Longitudinal speed of sound, Poisson's ratio and maximum zone-centre phonon frequency without LO shift in crystals of space group Fmmm from calculations

Here, 8 crystals of space group Fmmm are listed with their longitudinal speed of sound, Poisson's ratio and maximum zone-centre phonon frequency without LO shift. Each value was computed with PET-MAD-S 1.6 in UPET.

\begin{tabular}{lrrr}
\hline
crystal & longitudinal speed of sound (km/s) & Poisson's ratio & max. phonon at Γ, no LO shift (cm⁻¹) \\
\hline
Ta2Mo & 3.9 & 0.334 & 176 \\
Nb3W2 & 4.3 & 0.330 & 179 \\
NbW6 & 4.5 & 0.280 & 198 \\
NbW2Mo2 & 4.8 & 0.283 & 204 \\
Nb2F & 5.8 & 0.315 & 494 \\
VW2Si4Ge2 & 6.5 & 0.169 & 416 \\
Ti8Si7Ge & 6.6 & 0.328 & 400 \\
W3Mo2Si10 & 7.1 & 0.156 & 443 \\
\hline
\end{tabular}

The table spans values of the maximum zone-centre phonon frequency without LO shift from 176 cm⁻¹ to 494 cm⁻¹. The top value is found for Nb2F. The bottom value is found for Ta2Mo. When the longitudinal speed of sound is higher, the maximum zone-centre phonon frequency without LO shift is usually higher too. The trend does not hold for Ti8Si7Ge and Nb2F. Ti8Si7Ge has a longitudinal speed of sound of 6.6 km/s, while Nb2F has 5.8 km/s. However, Ti8Si7Ge has a maximum zone-centre phonon frequency without LO shift of 400 cm⁻¹, which is lower than the 494 cm⁻¹ of Nb2F. The mean maximum zone-centre phonon frequency without LO shift differs between two groups. It is 420 cm⁻¹ for the 3 crystals that contain silicon. It is 250 cm⁻¹ for the others.